## Crystals that contain zinc: formation energy and mean nearest-neighbour distance

The table below lists the formation energy and mean nearest-neighbour distance of 10 crystals that contain zinc, calculated with PBE+D3(BJ) in SIESTA 5.4.2.

| crystal | structure | formation energy (eV/atom) | mean nearest-neighbour distance (Å) |
|---|---|---|---|
| CaZnSi2O6 | C2/c | -2.75 | 1.7475 |
| ZnO | zinc blende | -1.45 | 1.9907 |
| MgZn6CdO8 | Cm | -1.56 | 1.9997 |
| MgZn2CdO4 | Pm | -1.68 | 2.0083 |
| Zn3CdO4 | P-43m | -1.44 | 2.0135 |
| MgZnCdO3 | Cmc2_1 | -1.73 | 2.0254 |
| MgZnCdS3 | Cmc2_1 | -0.99 | 2.4175 |
| ZnIn2Se4 | Ama2 | -0.56 | 2.5547 |
| ZnHgTeSe | R3m | -0.24 | 2.5952 |
| ZnCdTe2 | R3m | -0.25 | 2.7085 |

No crystal here exceeds ZnHgTeSe in formation energy, and none falls below CaZnSi2O6, whose value of -2.75 eV/atom compares with -0.24 eV/atom for ZnHgTeSe. The mean nearest-neighbour distance and the formation energy move largely in step, and a higher formation energy is found mostly among the crystals whose mean nearest-neighbour distance is larger. Compare MgZnCdO3 with ZnO. The former has the larger mean nearest-neighbour distance, 2.0254 Å against 1.9907 Å, but its formation energy is lower, -1.73 eV/atom against -1.45 eV/atom. Averaged over the 6 crystals that contain oxygen, the formation energy is -1.77 eV/atom, against -0.51 eV/atom for the rest.